# Results for films that contain oxygen, ionisation energy and band gap

I calculated the ionisation energy and band gap of 12 films that contain oxygen with PBE in CP2K. The results are in the table. The structures used here were relaxed beforehand with PBEsol.

```
crystal        crystal structure    film  ionisation energy (eV)  band gap (eV)
ZrSiO4(100)             I4_1/amd   9.9 Å                    7.50           4.28
Sc2Si2O7(110)               C2/m  10.2 Å                    7.35           4.19
ZrHfO4(100)                I-4m2   8.0 Å                    6.88           3.99
Sc2O3(0001)                P-3m1  16.7 Å                    6.98           3.70
ZrO2(100)                 Pca2_1   7.9 Å                    7.37           3.64
MgSiO3(100)                 Pnma   7.4 Å                    6.55           3.38
HfTiO4(001)              P-42_1m  18.5 Å                    4.94           2.33
AlGaO3(11-20)                R3c   9.8 Å                    7.07           2.27
Ge2N2O(010)                   Cc  10.8 Å                    6.70           1.90
LiInO2(100)             I4_1/amd   4.3 Å                    5.55           1.89
TiSiO4(001)                 P2/c   8.9 Å                    5.95           1.65
In2O3(0001)                 R-3c   7.3 Å                    6.77           1.65
```

ZrSiO4(100) has the highest ionisation energy in the table (7.50 eV). The lowest ionisation energy belongs to HfTiO4(001) (4.94 eV). There is a tendency for the ionisation energy to be higher in crystals whose band gap is larger.

Not every pair follows the tendency. HfTiO4(001) has a larger band gap than In2O3(0001) (2.33 eV against 1.65 eV), yet its ionisation energy of 4.94 eV is lower than the 6.77 eV of In2O3(0001). Of the crystals, 3 contain zirconium. Their mean ionisation energy is 7.25 eV, that of the others 6.43 eV.